Calculated band gap and mean nearest-neighbour distance for 11 crystals that contain sodium are tabulated here. Method: r2SCAN+D3(BJ), program: unnamed code.

| crystal | structure | band gap (eV) | mean nearest-neighbour distance (Å) |
|---|---|---|---|
| Na2Be2O3 | P2_1/c | 5.282 | 1.7884 |
| NaBiS2 | I4_1/amd | 1.019 | 2.8079 |
| NaBiS2 | Cccm | 1.144 | 2.8191 |
| Na2Li2Ta3NbO12 | R3 | 3.830 | 1.9685 |
| NaGaTeSe | P-6m2 | 0.000 | 2.6354 |
| NaAuSe | P6_3/mmc | 0.000 | 2.7663 |
| Na2C2SN2O | Pm | 4.366 | 1.5363 |
| KNa2Cl3 | Immm | 5.811 | 2.8045 |
| KNaTa2S6 | P4/mmm | 0.000 | 2.5974 |
| NaLiSe | half-Heusler | 3.288 | 2.7647 |
| Na6CdCl8 | Fm-3m | 4.890 | 2.7131 |

NaAuSe (mean nearest-neighbour distance 2.7663 Å, band gap 0.000 eV) and KNa2Cl3 (mean nearest-neighbour distance 2.8045 Å, band gap 5.811 eV) match in mean nearest-neighbour distance but not in band gap. This table shows no consistent relation between the mean nearest-neighbour distance and the band gap. Of the entries, 3 contain oxygen. Their band gap averages 4.493 eV, that of the others 2.019 eV.